Each row is one of 7 crystals of space group Pnc2, with its calculated band gap and lattice parameter a. The method was PBEsol, and the program was VASP 6.6.1.

| crystal | band gap (eV) | a (Å) |
|---|---|---|
| VWO4 | 0.00 | 4.8438 |
| SnSiO4 | 2.39 | 4.8719 |
| Sc2TaNbO8 | 2.95 | 5.0113 |
| TiNbO4 | 0.00 | 5.0325 |
| ScTaO4 | 3.57 | 5.1373 |
| ZrHfO4 | 4.42 | 5.1977 |
| LuTaO4 | 3.61 | 5.2059 |

The mean band gap is 3.38 eV for the 3 crystals that contain tantalum, and 1.70 eV for the rest. Where the lattice parameter a is larger, the band gap is mostly larger too. Exceptions exist. Take TiNbO4: its lattice parameter a, 5.0325 Å, is larger than that of SnSiO4, 4.8719 Å. Yet its band gap, 0.00 eV, is smaller than that of SnSiO4, 2.39 eV.